Data on point defects in crystals that contain tellurium: maximum gap near the Fermi level, change in volume per atom and distance to the site's neighbours

Listed here are 10 point defects in crystals that contain tellurium with their maximum gap near the Fermi level, change in volume per atom and distance to the site's neighbours. All values were calculated with r2SCAN in VASP.

\begin{tabular}{lrrrrr}
\hline
crystal & crystal structure & defect & max. gap near the Fermi level (eV) & change in volume (\%) & mean distance to neighbours (Å) \\
\hline
ZnTe & zinc blende & Sn-doped, cell of 32 atoms & 0.84 & 3.2 & 3.03 \\
CdCu2SnTe4 & I-42m & Mg-doped, cell of 32 atoms & 0.55 & 2.6 & 2.78 \\
MgCd2Te2Se & P3m1 & Cl-doped, cell of 24 atoms & 0.86 & 1.8 & 2.82 \\
Ga7Te10 & R32 & I-doped, cell of 34 atoms & 1.14 & 1.1 & 2.89 \\
MgZn5Te3S3 & P3m1 & P-doped, cell of 36 atoms & 1.57 & 0.0 & 2.33 \\
Zn5CdTe6 & Cm & 10\% Li & 1.64 & -0.1 & 2.67 \\
Hf2Sn2TeS7 & Cm & Sc-doped, cell of 24 atoms & 0.22 & -0.2 & 2.59 \\
ZnHgTeS & R3m & Li-doped, cell of 28 atoms & 0.51 & -1.8 & 2.55 \\
CdTe & zinc blende & 6.25\% Si & 0.98 & -1.8 & 2.56 \\
Cd5Te4S & R3m & Li-doped, cell of 30 atoms & 0.75 & -1.8 & 2.64 \\
\hline
\end{tabular}

At 3.03 Å, the distance to the site's neighbours of Sn-doped ZnTe is the largest in the table, while P-doped MgZn5Te3S3 has the smallest, 2.33 Å. There is a tendency for the change in volume per atom to be larger where the distance to the site's neighbours is larger. One case against the tendency: Li-doped Cd5Te4S, with a larger distance to the site's neighbours than P-doped MgZn5Te3S3 (2.64 Å against 2.33 Å), has a change in volume per atom of −1.8 %, which is smaller than the 0.0 % of P-doped MgZn5Te3S3. A further exception is found for I-doped Ga7Te10 and Mg-doped CdCu2SnTe4: I-doped Ga7Te10 has the larger distance to the site's neighbours (2.89 Å against 2.78 Å), yet its change in volume per atom is smaller, at 1.1 % compared with 2.6 % for Mg-doped CdCu2SnTe4.